Crystals of two elements: calculated elastic constant C44 and effective hole mass

The table below lists the elastic constant C44 and effective hole mass of 6 crystals of two elements. All values were calculated with optB88-vdW in CP2K 2026.2.

```
crystal    structure  C44 (GPa)  hole mass (mₑ)
SiSn     zinc blende         46           0.059
SiGe            R-3m         50           0.077
MgS        rock salt         62           0.506
SiGe     zinc blende         68           0.139
SnC      zinc blende        116           0.206
SiC      zinc blende        249           0.504
```

- Among these crystals, the effective hole mass is largest for MgS and smallest for SiSn, with values of 0.506 mₑ and 0.059 mₑ respectively.
- The table suggests a connection between elastic constant C44 and effective hole mass. Crystals with a higher elastic constant C44 usually show a larger effective hole mass as well.
- The trend does not hold for SnC and MgS. Although the elastic constant C44 of SnC is higher (116 GPa compared with 62 GPa), its effective hole mass of 0.206 mₑ is smaller than the 0.506 mₑ of MgS.